The maximum atomic spin moment, defect formation energy, density of states near the Fermi level and outward shift of the neighbours of point defects in crystals that contain cobalt

For 10 point defects in crystals that contain cobalt, the following table gives the maximum atomic spin moment, defect formation energy, density of states near the Fermi level and outward shift of the neighbours as calculated with PBE in VASP.

```
crystal    crystal structure                                              defect  max. spin moment of an atom (μB)  defect formation energy (eV)  DOS within 0.4 eV of the Fermi level (states/eV per atom)  mean outward shift of neighbours (Å)
TaCoSb          half-Heusler                 Co-on-Ta antisite, cell of 24 atoms                               1.2                        −1.126                                                       0.79                                 0.144
CoSn2                 I4/mcm                        Co vacancy, cell of 23 atoms                               0.3                         0.308                                                       0.61                                 0.006
Al3CoPtRh               P4mm                 Pt-on-Co antisite, cell of 24 atoms                               0.9                        −0.533                                                       0.43                                 0.077
Co2NiSi6               P-3m1  Co-on-Si antisite (next to 4 Co), cell of 36 atoms                               1.0                         1.235                                                       0.34                                −0.003
Al2CoNi                 Imm2          Co vacancy (site 1 of 3), cell of 23 atoms                               0.6                         0.745                                                       0.49                                −0.054
Mn2Co21B6              Fm-3m         Co vacancy (12-fold site), cell of 28 atoms                               2.8                         0.938                                                       1.12                                −0.009
TiCo6Mo                P-6m2   Ti-on-Co antisite (site 2 of 2), cell of 24 atoms                               0.5                         0.254                                                       1.05                                 0.048
Zr2Co21B6              Fm-3m         Co vacancy (12-fold site), cell of 28 atoms                               1.3                         1.160                                                       1.01                                −0.003
MnCo2Ge              Heusler                        Ge vacancy, cell of 31 atoms                               2.9                         3.355                                                       0.53                                −0.020
Al2CoRh               P4/mmm                        Al vacancy, cell of 31 atoms                               0.0                         2.841                                                       0.34                                −0.017
```

Looking down the outward shift of the neighbours column, the largest value belongs to the Co-on-Ta antisite in TaCoSb (0.144 Å) and the smallest to the Co vacancy in Al2CoNi (−0.054 Å). The defect formation energy and the outward shift of the neighbours mostly pull in opposite directions here: a higher defect formation energy usually comes with a smaller outward shift of the neighbours. The Co-on-Si antisite in Co2NiSi6 goes against this: its defect formation energy is higher than that of the Co vacancy in Al2CoNi (1.235 eV against 0.745 eV), yet its outward shift of the neighbours is larger (−0.003 Å against −0.054 Å).